Using VASP with PBEsol, the volume per atom and elastic constant C13 were calculated for 7 crystals of two elements. The table shows the results.

```
crystal  structure  volume per atom (Å³)  C13 (GPa)
VSi2        P6_422                12.454         79
TaW3      P4_2/mmc                16.392        161
PtS       P4_2/mmc                18.308        140
Hf2Rh       I4/mcm                18.804         91
GaAs      wurtzite                22.664         29
NaGe2    CdI2 type                23.205         16
In2O3         R-3m                27.811         -1
```

On the whole, the elastic constant C13 is lower where the volume per atom is larger. The tendency does not hold for PtS and VSi2: PtS has the larger volume per atom, 18.308 Å³ against 12.454 Å³, but a higher elastic constant C13, 140 GPa against 79 GPa. For the elastic constant C13, the extremes are TaW3 at 161 GPa and In2O3 at -1 GPa.